# Point defects in crystals that contain sulfur: calculated defect formation energy and maximum shift of a host atom

For 7 point defects in crystals that contain sulfur, the table reports defect formation energy and maximum shift of a host atom. All entries come from MACE-MPA-0 calculations run in MACE.

| crystal | crystal structure | defect | defect formation energy (eV) | max. shift of a host atom (Å) |
|---|---|---|---|---|
| Mg3ZnS4 | Cmmm | S vacancy (next to 4 Mg and 2 Zn), cell of 31 atoms | 3.135 | 0.8 |
| CoSbS | P2_13 | Sb-on-Co antisite, cell of 24 atoms | 2.609 | 0.4 |
| Zn6SeS5 | P3m1 | Se interstitial, cell of 37 atoms | 2.461 | 1.4 |
| Sn4Te3SeS4 | Cm | Se-on-Sn antisite (next to 4 S, 1 Se and 1 Te), cell of 24 atoms | 1.906 | 0.1 |
| In2SeS | – | S-on-Se antisite, sheet, cell of 36 atoms | −0.072 | 0.0 |
| Ce2ZrS6 | P-3m1 | Ce-on-Zr antisite, cell of 36 atoms | −1.237 | 0.1 |
| MgCdS2 | R-3m | Mg-on-Cd antisite, cell of 28 atoms | −1.866 | 0.1 |

At 1.4 Å, the maximum shift of a host atom of the Se interstitial in Zn6SeS5 is the largest listed. The S-on-Se antisite in In2SeS sits at the other end with 0.0 Å. Across the table, defect formation energy mostly increases along with maximum shift of a host atom, so a larger maximum shift of a host atom tends to mean a higher defect formation energy. For the Mg-on-Cd antisite in MgCdS2 (maximum shift of a host atom 0.1 Å, defect formation energy −1.866 eV) and the S-on-Se antisite in In2SeS (maximum shift of a host atom 0.0 Å, defect formation energy −0.072 eV), the tendency fails: the larger maximum shift of a host atom belongs to the Mg-on-Cd antisite in MgCdS2, yet its defect formation energy is lower. Energies refer to neutral defects and to atoms exchanged with the pure elements.